**Calculated mean nearest-neighbour distance, minimum direct gap and density of crystals that contain zirconium**

For 9 crystals that contain zirconium, we report the mean nearest-neighbour distance, minimum direct gap and density as obtained from calculations with LDA, run in SIESTA 5.4.2. With LDA, calculated volumes are usually a little smaller than the measured values, so the densities come out slightly high.

```
crystal           mean nearest-neighbour distance (Å)  minimum direct gap (eV)  density (g/cm³)
ZrS2 (P4_2/nmc)                                 2.524                    0.672              4.4
CaZrN2 (R-3m)                                   2.287                    0.891              5.2
ZrSn3O6 (P4/mmm)                                2.193                    1.742              6.7
ZrPbCO (P3m1)                                   2.160                    0.351              7.4
Zr3HfO8 (Amm2)                                  2.070                    4.087              7.4
ZrO2 (Pca2_1)                                   2.058                    3.914              6.2
Mg2ZrO4 (Imma)                                  2.028                    3.868              4.2
ZrH4 (C2/c)                                     1.844                    3.418              0.3
ZrSi2O6 (C222)                                  1.651                    5.237              2.7
```

Among the crystals listed, the largest minimum direct gap belongs to ZrSi2O6 (5.237 eV) and the smallest minimum direct gap to ZrPbCO (0.351 eV). The minimum direct gaps and mean nearest-neighbour distances in the table broadly move in opposite directions, so that a crystal with a larger minimum direct gap usually has a smaller mean nearest-neighbour distance. Set against ZrH4, Zr3HfO8 breaks the pattern: with 4.087 eV its minimum direct gap is larger than the 3.418 eV of ZrH4, but with 2.070 Å its mean nearest-neighbour distance is larger than the 1.844 Å of ZrH4.